Calculated electron affinity and minimum direct gap of single layers that contain sulfur

This table contains 10 single layers that contain sulfur. For each, the electron affinity and minimum direct gap were calculated with r2SCAN in VASP 6.6.1. The structures used here come from a prior relaxation with PBE.

| crystal | electron affinity (eV) | minimum direct gap (eV) |
|---|---|---|
| WMoTe2S2 | 3.73 | 1.5 |
| Zr2SnS6 | 5.95 | 1.4 |
| ZrHfTiS6 | 5.50 | 1.4 |
| Hf2Se3S | 4.96 | 1.1 |
| HfSnS4 | 6.29 | 1.3 |
| Al3Se2S | 3.86 | 2.3 |
| GeSnS4 | 5.61 | 1.5 |
| Pt2SnS6 | 4.51 | 2.2 |
| TiSnS4 | 6.38 | 1.0 |
| ZrSnS4 | 6.33 | 1.2 |

Ordering the crystals by electron affinity shows that the minimum direct gap is generally smaller where the electron affinity is larger. Zr2SnS6 and Hf2Se3S depart from this tendency. The electron affinity of Zr2SnS6 is larger (5.95 eV against 4.96 eV), but its minimum direct gap is larger (1.4 eV against 1.1 eV). The minimum direct gap ranges from 1.0 eV for TiSnS4 to 2.3 eV for Al3Se2S.